**Calculated formation energy, density and mean nearest-neighbour distance of crystals that contain copper**

The table lists 15 crystals that contain copper together with their formation energy, density and mean nearest-neighbour distance. All values were calculated with PBE in CP2K.

```
crystal	structure	formation energy (eV/atom)	density (g/cm³)	mean nearest-neighbour distance (Å)
Ca2CuO3	Immm	-2.172	4.081	2.07
Al2CuRh	Heusler	-0.614	6.734	2.60
CuO	rock salt	-0.408	6.821	2.13
Al3Cu2Pt	Fmm2	-0.321	7.676	2.47
MnAlCoCu	P4mm	-0.214	6.739	2.52
NiCuSe2S2	P2/m	-0.145	5.389	2.31
CuPt	P4/mmm	-0.110	15.358	2.67
GaCuTe2	R-3m	-0.104	6.835	2.84
CuPt	CsCl type	-0.082	15.456	2.62
Cu3Au7	C2	0.010	15.891	2.73
ZrNbCu2	Pmma	0.026	7.817	2.61
Fe2Cu2SbAs	P4mm	0.040	7.793	2.60
Nb2CoCuSn2	P3m1	0.047	8.649	2.64
CuAuAs	P4/nmm	0.163	10.603	2.51
Cu3AgRu4	R-3m	0.382	10.542	2.67
```

Compare any two crystals in the table. In most cases, the one with the higher formation energy also has the higher density. Fe2Cu2SbAs and CuPt (P4/mmm) run against this tendency. Although Fe2Cu2SbAs has the higher formation energy (0.040 eV/atom, compared with -0.110 eV/atom for CuPt (P4/mmm)), its density of 7.793 g/cm³ is lower than the 15.358 g/cm³ of CuPt (P4/mmm). The highest formation energy in the table belongs to Cu3AgRu4, at 0.382 eV/atom. The lowest belongs to Ca2CuO3, at -2.172 eV/atom. The volumes here come from PBE, which usually makes them slightly larger than measured. The densities are then slightly too low.